# Table of Fermi velocity and density of states near the Fermi level for crystals of two elements

This page collects calculated Fermi velocity and density of states near the Fermi level for 13 crystals of two elements. The calculations were carried out in Elk at the LDA level. The calculations were done on structures that had previously been relaxed with PBEsol. The mean atomic mass is not a calculated result but follows from the formula.

| crystal | mean Fermi velocity (×10⁵ m/s) | mean atomic mass (u) | DOS within 0.2 eV of the Fermi level (states/eV per atom) |
|---|---|---|---|
| MgSc (CsCl type) | 2.915 | 35 | 1.29 |
| CuS (P4_2/mmc) | 6.468 | 48 | 0.38 |
| NbP (P6_3/mmc) | 4.301 | 62 | 0.50 |
| VSe (rock salt) | 2.031 | 65 | 1.74 |
| YZn (CsCl type) | 2.863 | 77 | 1.17 |
| Al2Pt (antifluorite) | 9.877 | 83 | 0.39 |
| NbAs (rock salt) | 5.470 | 84 | 0.87 |
| GaRu (CsCl type) | 4.780 | 85 | 0.90 |
| LaS (rock salt) | 6.962 | 85 | 0.57 |
| TaC (rock salt) | 9.491 | 96 | 0.32 |
| AgMo (Cmmm) | 5.654 | 102 | 0.67 |
| Ta2Ni (antifluorite) | 3.225 | 140 | 1.22 |
| NaHg2 (P6/mmm) | 9.468 | 141 | 0.32 |

In general, the density of states near the Fermi level is lower where the Fermi velocity is higher. This does not hold for every pair. Al2Pt has a higher Fermi velocity than NaHg2 (9.877 ×10⁵ m/s against 9.468 ×10⁵ m/s), but a higher density of states near the Fermi level (0.39 states/eV per atom against 0.32 states/eV per atom). Among the listed crystals, the Fermi velocity is highest for Al2Pt, at 9.877 ×10⁵ m/s, and lowest for VSe, at 2.031 ×10⁵ m/s.